**Table of change in volume per atom, substitution energy and distance to the site's neighbours for point defects in crystals that contain sodium**

This table reports calculated change in volume per atom, substitution energy and distance to the site's neighbours for 13 point defects in crystals that contain sodium. The calculations were made with PBEsol in VASP.

| crystal | crystal structure | defect | change in volume (%) | substitution energy (eV) | mean distance to neighbours (Å) |
|---|---|---|---|---|---|
| NaIO4 | I4_1/a | Ca-doped, cell of 24 atoms | -1.47 | -3.30 | 2.462 |
| Na3Bi | Fm-3m | Te-doped, cell of 32 atoms | 0.87 | -0.74 | 3.294 |
| KNaMg2As2 | Pmm2 | S-doped, −1.5% biaxial strain in the (100) plane, cell of 24 atoms | 0.61 | -0.40 | 2.573 |
| NaPd3 | I4/mmm | Pt-doped, cell of 32 atoms | 0.02 | -0.07 | 2.784 |
| Na2Ta4O11 | R-3c | Li-doped, cell of 34 atoms | 0.08 | 0.02 | 2.544 |
| Na2TiCuS4 | P-6m2 | V-doped, cell of 32 atoms | -1.01 | 0.97 | 2.224 |
| Na4PBr | R-3m | Te-doped, cell of 24 atoms | -0.21 | 0.98 | 3.122 |
| Na3AuS2 | R-3c | Ni-doped, cell of 24 atoms | -1.01 | 1.07 | 2.089 |
| KNa2BN2 | I4/mmm | Cu-doped, cell of 30 atoms | 1.01 | 1.16 | 2.193 |
| Na9Sb2P | Immm | Ge-doped, cell of 24 atoms | -0.99 | 1.97 | 3.367 |
| Na4CaCS | P-6m2 | P-doped, cell of 28 atoms | 0.75 | 2.52 | 2.854 |
| NaF | rock salt | Cl-doped, cell of 32 atoms | 5.28 | 2.53 | 2.529 |
| Na2CuP | Cmcm | C-doped, cell of 32 atoms | -1.99 | 4.33 | 1.884 |

Across this set, the substitution energy gives no reliable indication of the distance to the site's neighbours.

The defects are neutral, and their energies refer to atoms exchanged with the pure elements.